# A table of band gaps for crystals that contain tellurium

To get a feel for how such data can be read, we start from a table of 13 crystals that contain tellurium. Their band gaps were calculated with rev-vdW-DF2 in VASP. The geometry of each crystal was taken from a previous relaxation, which used r2SCAN as its method. One column needs no calculation at all: the mean atomic mass comes straight from the formula of each crystal.

```
crystal	structure	mean atomic mass (u)	band gap (eV)
Pb3TeSe2	C2/c	151.2	0.5
Pb8TeSe7	C2/m	146.1	0.3
GaIn3Te2Se2	F222	103.4	0.0
Sn8TeSe7	C2/m	101.9	0.0
Cr2FeTe4	spinel	95.7	0.0
MgZn3Te4	Amm2	91.4	1.1
Ge8Te5Se3	Cm	91.0	0.3
MgZn5Te5S	P3m1	85.1	0.6
Ge6Sn2TeSe7	Pm	84.6	0.3
Ge6TeSe5	Cm	79.9	0.4
Ge8TeSe7	C2/m	78.8	0.0
KNaTe	Pnma	63.2	2.0
W2TeO9	P4/mmm	53.3	0.2
```

For these crystals, the mean atomic mass varies without any clear link to the band gap. If we separate the crystals that contain selenium from the others, we find a mean band gap of 0.2 eV for these 8 and 0.8 eV for the remaining ones.